**Films with (11-20) faces: electron affinity, ionisation energy and minimum direct gap**

Below you'll find electron affinity, ionisation energy and minimum direct gap for 12 films with (11-20) faces. These are calculated values. I used VASP with HSEsol. The structures were relaxed first, with PBEsol. These calculations used them as they were.

```
crystal                crystal structure                     film  electron affinity (eV)  ionisation energy (eV)  minimum direct gap (eV)
AlBSbAs(11-20)                       R3m                    7.7 Å                     4.2                   5.420                     1.47
CuScO2(11-20)                          –  10 Å, Sc at the surface                     1.4                   4.989                     3.64
AlGaPN(11-20)                       P3m1                    8.7 Å                     3.8                   5.429                     1.59
GaAlSb2(11-20)                       R3m                    8.7 Å                     3.9                   5.129                     1.59
VInC2(11-20)                         R3m                   10.2 Å                     3.6                   4.553                     1.11
Al2AsP(11-20)                        R3m                    3.9 Å                     3.5                   6.345                     2.93
KBrO3(11-20)                         R3m                   11.8 Å                     2.1                   7.616                     5.49
Al2CS(11-20)                         R3m                    3.4 Å                     2.7                   5.335                     2.63
ScInS2(11-20)                          –    7 Å, S at the surface                     3.9                   5.283                     1.66
Y6Sc3Al3Se4O14(11-20)                  –   8 Å, Se at the surface                     3.7                   7.447                     3.77
YScIn2N4(11-20)                     R-3m                    8.3 Å                     3.5                   4.339                     0.87
YCuSO(11-20)                         R3m                   11.4 Å                     2.1                   4.729                     2.59
```

KBrO3(11-20) has the largest minimum direct gap, at 5.49 eV. YScIn2N4(11-20) has the smallest, at 0.87 eV. Minimum direct gap and ionisation energy tend to go together. Where the minimum direct gap is larger, the ionisation energy is usually higher too. The trend breaks for CuScO2(11-20) and AlGaPN(11-20). Their minimum direct gaps are 3.64 eV and 1.59 eV, their ionisation energies 4.989 eV and 5.429 eV. So CuScO2(11-20) has the larger minimum direct gap but a lower ionisation energy. YCuSO(11-20) and AlBSbAs(11-20) are another exception. YCuSO(11-20) has the larger minimum direct gap, 2.59 eV against 1.47 eV. Still, its ionisation energy is lower, 4.729 eV against 5.420 eV. The 4 crystals that contain oxygen have a mean minimum direct gap of 3.87 eV. The others average 1.73 eV.